Calculations with LDA in Quantum ESPRESSO 7.5 supply the minimum direct gaps of 7 crystals that contain iodine, which the following table sets side by side. We take the structures as relaxed with r2SCAN+D3(BJ) and do not relax them again. Unlike the other columns, the mean atomic mass needs no calculation beyond the formula itself.

| crystal | mean atomic mass (u) | minimum direct gap (eV) |
|---|---|---|
| MgZnI4 (P2/m) | 99.5 | 2.231 |
| HgH4C3I2N (P-1) | 46.2 | 2.113 |
| ZrI4 (P2/c) | 119.8 | 1.820 |
| SiI4 (P-43m) | 107.1 | 1.724 |
| TeI (Aea2) | 127.2 | 1.079 |
| SeI2 (rutile) | 110.9 | 0.814 |
| La2GeI2 (R-3m) | 120.8 | 0.325 |

Sort the crystals by minimum direct gap, and their mean atomic masses mostly run the other way. The trend does not hold for MgZnI4 and HgH4C3I2N. The minimum direct gap of MgZnI4 (2.231 eV) exceeds that of HgH4C3I2N (2.113 eV), while the mean atomic mass of MgZnI4 (99.5 u) is higher than the 46.2 u of HgH4C3I2N. No crystal here has a minimum direct gap above that of MgZnI4, 2.231 eV, and none falls below that of La2GeI2, 0.325 eV.